The following table holds 9 films with (001) faces together with their mean nearest-neighbour distance and surface energy, all calculated by me with CHGNet 0.3.0 in the chgnet package.

| crystal | crystal structure | film | mean nearest-neighbour distance (Å) | surface energy (J/m²) |
|---|---|---|---|---|
| NaVO3(001) | C2/c | 5.6 Å | 1.8387 | 0.3 |
| CaMoO4(001) | I4_1/a | 5.7 Å | 1.8940 | 0.3 |
| FeB(001) | Pnma | 7.9 Å | 1.9246 | 1.7 |
| SnO2(001) | Pbcn | 7.9 Å | 2.0447 | 1.0 |
| Hf2TiN3(001) | Immm | 4.7 Å | 2.1362 | 1.4 |
| RhGe(001) | Pnma | 6.5 Å | 2.4825 | 0.8 |
| Cu(001) | fcc | 7.1 Å | 2.5302 | 1.0 |
| ZrPt(001) | Cmcm | 8.5 Å | 2.7473 | 1.1 |
| In(001) | I4/mmm | 13.7 Å | 3.1981 | 0.1 |

I looked for a connection between the surface energy and the mean nearest-neighbour distance but see none that is clear.